## Table: density of states near the Fermi level and net spin moment per atom for crystals that contain manganese

In this table you will find 11 crystals that contain manganese. I computed their density of states near the Fermi level and net spin moment per atom with vdW-DF-cx, running SIESTA. The geometries used here come from an earlier relaxation with PBEsol, which is a different method. Unlike the other values, the mean atomic mass follows from the chemical formula and not from the calculations.

```
crystal     structure  DOS within 0.2 eV of the Fermi level (states/eV per atom)  net moment per atom (μB)  mean atomic mass (u)
Mn2GaTlNi4       R-3m                                                       0.64                     1.004                  77.3
Mn2FeNi3         Pmmm                                                       1.25                     1.040                  57.0
MnCoIr           Imma                                                       1.27                     1.692                 102.0
MnFeBi2O6          R3                                                       0.40                     0.700                  62.5
Rb2MnAgF6       Fm-3m                                                       0.22                     0.400                  44.8
MnCu2SnS4       I-42m                                                       0.14                     0.604                  53.6
Mn2GaNi4Pb       R-3m                                                       0.58                     1.011                  77.7
MnPtTe2          Pmma                                                       0.68                     0.809                 126.3
Mn2GaInNi4       R-3m                                                       0.66                     1.006                  66.1
Mn2ZnO6         P-31m                                                       0.39                     0.444                  30.1
Mn2CoGe         F-43m                                                       0.83                     0.750                  60.4
```

Of the crystals in the table, MnCoIr has the largest net spin moment per atom (1.692 μB) and Rb2MnAgF6 the smallest (0.400 μB). On the whole, crystals with a higher density of states near the Fermi level also have a larger net spin moment per atom, though the rule is not strict. Not every pair fits. For Mn2CoGe and Mn2GaNi4Pb the density of states near the Fermi level is 0.83 states/eV per atom and 0.58 states/eV per atom, the net spin moment per atom 0.750 μB and 1.011 μB, so Mn2CoGe has the smaller net spin moment per atom in spite of its higher density of states near the Fermi level. A near match in density of states near the Fermi level, 1.25 states/eV per atom for Mn2FeNi3 and 1.27 states/eV per atom for MnCoIr, does not carry over to the net spin moment per atom, which is 1.040 μB and 1.692 μB.